Point defects in crystals that contain oxygen: change in volume per atom, maximum gap near the Fermi level and distance to the site's neighbours

For 15 point defects in crystals that contain oxygen, the change in volume per atom, maximum gap near the Fermi level and distance to the site's neighbours were calculated with PBEsol using the unnamed code, and the results are collected in the table below.

```
crystal	crystal structure	defect	change in volume (%)	max. gap near the Fermi level (eV)	mean distance to neighbours (Å)
Cu2O	Pn-3m	6.25% N	-0.122	0.54	1.7948
Zr2WMoO10	Cm	5% N	0.679	0.49	1.8274
TiZnO3	R3c	V-doped, cell of 40 atoms	-0.496	2.01	1.8384
CaTa4O11	P6_322	V-doped, cell of 32 atoms	-1.262	2.12	1.9112
HfTi3O8	Cm	6.25% N	0.695	0.85	1.9189
ZnO	wurtzite	Co-doped, cell of 48 atoms	-0.048	0.36	1.9532
CaTiO3	Pnma	Ta-doped, cell of 40 atoms	1.330	2.61	1.9734
In2CdO4	spinel	25% Ga	-4.614	1.02	2.0409
Si3GeO8	P2/m	In-doped, cell of 48 atoms	3.755	3.51	2.0527
Al3GaO6	R3	Zn-doped, cell of 40 atoms	0.396	4.57	2.0585
Ta2NiO6	P4_2/mnm	Cu-doped, cell of 36 atoms	0.368	0.44	2.0853
MgZnO2	P3m1	In-doped, cell of 36 atoms	2.436	1.32	2.0919
MgSnO3	R-3	Li-doped, cell of 40 atoms	0.275	2.75	2.2062
SiO2	P3_221	Se-doped, cell of 27 atoms	7.275	4.04	2.2427
AuO	P2_1/c	S-doped, cell of 32 atoms	2.047	0.20	2.2596
```

The maximum gap near the Fermi level does not appear to follow the change in volume per atom in any consistent way across this set of crystals. Among these crystals, the maximum gap near the Fermi level is largest for Zn-doped Al3GaO6 (4.57 eV) and smallest for S-doped AuO (0.20 eV).